The table below lists change in volume per atom and maximum gap near the Fermi level for 8 point defects in crystals that contain oxygen. All values are calculated, using HISS in the unnamed plane-wave code.

\begin{tabular}{lrrrr}
\hline
crystal & crystal structure & defect & change in volume (\%) & max. gap near the Fermi level (eV) \\
\hline
SrO2 & Cmcm & 12.5\% Ba & 2.70 & 5.31 \\
Sr3V2O8 & R-3m & S-doped, cell of 52 atoms & 2.93 & 5.11 \\
ZrO2 & P2\_1/c & 6.25\% Ru & -0.51 & 3.49 \\
HfO2 & P4\_2/nmc & 6.25\% Co & 0.80 & 3.37 \\
Y2O3 & Ia-3 & Si-doped, cell of 40 atoms & 2.29 & 2.96 \\
Ba2LaRuO6 & P-1 & Se-doped, cell of 40 atoms & 3.74 & 2.69 \\
In2O3 & R-3c & 3.57\% Li & -0.03 & 1.70 \\
PbO2 & Pa-3 & S-doped, cell of 48 atoms & 2.10 & 0.45 \\
\hline
\end{tabular}

ZrO2 with 6.25% Ru has the smallest change in volume per atom here, −0.51 %. At the other end is Se-doped Ba2LaRuO6, with 3.74 %. There is no clear trend between maximum gap near the Fermi level and change in volume per atom in these crystals.